The unnamed code was used with r2SCAN to calculate the refractive index and mean nearest-neighbour distance of the 18 crystals of space group P1 tabulated below.

```
crystal       long-wavelength refractive index  mean nearest-neighbour distance (Å)
In4Se5S                                    2.5                                2.558
In2Se2S                                    2.5                                2.526
Cs3KTl4O4                                  2.1                                2.518
MgGa2TeSe3                                 2.5                                2.476
Mg2GeSnAs3P                                3.1                                2.454
Mg2GeSnAsP3                                2.9                                2.423
AlAgSiTeSe3                                2.6                                2.399
Zn3Be3Te4Se2                               2.6                                2.387
ZnBeTeSe                                   2.6                                2.372
Ge3SnSe2S6                                 2.4                                2.264
GaAg2BSeS3                                 2.6                                2.154
ZrHf3O8                                    2.2                                2.062
Mg4SiGeSn2N8                               2.2                                1.925
Si2GeN4                                    2.1                                1.743
ScGaSiGeO7                                 1.9                                1.741
Si9Ge3N16                                  2.0                                1.738
SiGe3N4O2                                  1.9                                1.728
ZrSi3Ge2O12                                1.6                                1.662
```

In most cases, the entries with a larger mean nearest-neighbour distance are also those with a higher refractive index. The trend does not hold for Cs3KTl4O4 and GaAg2BSeS3. Although Cs3KTl4O4 has the larger mean nearest-neighbour distance of the two (2.518 Å versus 2.154 Å), its refractive index of 2.1 is lower than that of GaAg2BSeS3 (2.6).